Table of density, mean nearest-neighbour distance and Fermi velocity for crystals of space group Cmmm

Listed below are 6 crystals of space group Cmmm with their density, mean nearest-neighbour distance and Fermi velocity, as obtained from PBE calculations in VASP.

| crystal | density (g/cm³) | mean nearest-neighbour distance (Å) | mean Fermi velocity (×10⁵ m/s) |
|---|---|---|---|
| CuPd3 | 10.9 | 2.72 | 3.18 |
| MgW | 10.1 | 2.73 | 4.85 |
| Ta3V | 14.3 | 2.72 | 3.74 |
| Ta3W | 17.1 | 2.80 | 4.84 |
| CoRu | 10.3 | 2.55 | 3.39 |
| InAu | 11.9 | 2.88 | 9.13 |

Of all entries, InAu has the largest mean nearest-neighbour distance, 2.88 Å, and CoRu the smallest mean nearest-neighbour distance, 2.55 Å. Crystals with a larger mean nearest-neighbour distance tend to have a higher Fermi velocity. Against the trend, CuPd3, although its mean nearest-neighbour distance (2.72 Å) is larger than that of CoRu (2.55 Å), has a Fermi velocity of 3.18 ×10⁵ m/s, which is lower than the 3.39 ×10⁵ m/s of CoRu.